Consider the following 18 crystals of three elements. Their densities were calculated using VASP at the r2SCAN level, and the results are given in the table. We should add that the mean atomic mass comes from the formula of each crystal rather than from the calculations.

| crystal | structure | density (g/cm³) | mean atomic mass (u) |
|---|---|---|---|
| VWC | P3m1 | 11.7 | 82.26 |
| Lu2BiN | P4/nmm | 10.9 | 143.23 |
| Nb6InPb | Pm-3 | 9.7 | 109.93 |
| In3Ru2Pb | Fmmm | 9.6 | 125.63 |
| InCuAg2 | P3m1 | 9.3 | 98.53 |
| InCuSn | I4mm | 7.9 | 99.03 |
| HfSiO4 | I4_1/amd | 7.0 | 45.10 |
| Sc2InNi2 | P4/mbm | 6.3 | 64.42 |
| LaSn2O6 | I-42m | 6.1 | 52.48 |
| GaIn5As6 | P-4m2 | 5.5 | 91.11 |
| Ti5CN4 | R-3m | 5.3 | 30.74 |
| Sc3GaN4 | P4/mmm | 4.9 | 32.58 |
| CsZn4P3 | P4/mmm | 4.7 | 60.92 |
| HfCoF6 | Fm-3m | 4.6 | 43.93 |
| LiNbS2 | P6_3/mmc | 4.3 | 40.99 |
| Al5GaN6 | P-6m2 | 4.0 | 24.06 |
| Be4TeS7 | F-43m | 2.7 | 32.34 |
| CaAl2Si2 | P-3m1 | 2.4 | 30.04 |

No crystal in the table exceeds the density of VWC, which is 11.7 g/cm³, and none falls below that of CaAl2Si2, which is 2.4 g/cm³. Crystals with a higher density tend, on the whole, to have a higher mean atomic mass as well. Compare VWC with In3Ru2Pb. The density of VWC is higher (11.7 g/cm³ against 9.6 g/cm³), while its mean atomic mass is lower (82.26 u against 125.63 u). Even with its heavier atoms, In3Ru2Pb is less dense than VWC. This is explained entirely by the volume per atom, 21.7 Å³ for In3Ru2Pb compared with 11.6 Å³ for VWC, because density equals mean atomic mass over volume per atom. Likewise, HfSiO4 has a higher density than GaIn5As6 (7.0 g/cm³ and 5.5 g/cm³ respectively), while its mean atomic mass is lower (45.10 u and 91.11 u). Density is the mean atomic mass divided by the volume per atom. The volume per atom is 27.5 Å³ for GaIn5As6 and 10.7 Å³ for HfSiO4, and this more than offsets the heavier atoms of GaIn5As6, which is why it is the less dense.